Densities of states near the Fermi level of crystals of four elements: Calculated Values

This table covers 16 crystals of four elements. Their densities of states near the Fermi level come from PBEsol calculations run in Elk. No calculation enters the mean atomic mass, which the formula alone fixes. Such calculations leave open whether all of these crystals can be made. A few exist only on paper.

| crystal | structure | mean atomic mass (u) | DOS within 0.2 eV of the Fermi level (states/eV per atom) |
|---|---|---|---|
| MnCr3GaSn | P4mm | 67 | 0.852 |
| NiCu5AgPt | Pmm2 | 85 | 0.489 |
| GaInSbP | R3m | 84 | 0.147 |
| FeCoNi2B4 | Pm | 34 | 0.427 |
| CuPtIrRu | P4mm | 138 | 0.698 |
| NiIrSiGe | Pmn2_1 | 88 | 0.181 |
| HfInFeCo | F-43m | 102 | 0.320 |
| CuAgAuSn | F-43m | 122 | 0.223 |
| TiTaW2Mo4 | P4/mmm | 123 | 0.569 |
| Zr4Al2CN | P-3m1 | 56 | 0.378 |
| LiLaCdSb2 | Pmmm | 100 | 0.373 |
| MnCr3AlGa | P4mm | 51 | 0.687 |
| AlCuIrRu | P4mm | 96 | 0.863 |
| Zr2InCuAu | Cmmm | 112 | 0.638 |
| Zr2InNiAu | Cmmm | 111 | 0.579 |
| Ti2GaSeS2 | C2 | 51 | 0.649 |

The mean atomic mass does not follow the density of states near the Fermi level in any clear way here. Zr4Al2CN and LiLaCdSb2 match closely in density of states near the Fermi level (0.378 states/eV per atom, 0.373 states/eV per atom) yet not in mean atomic mass (56 u, 100 u).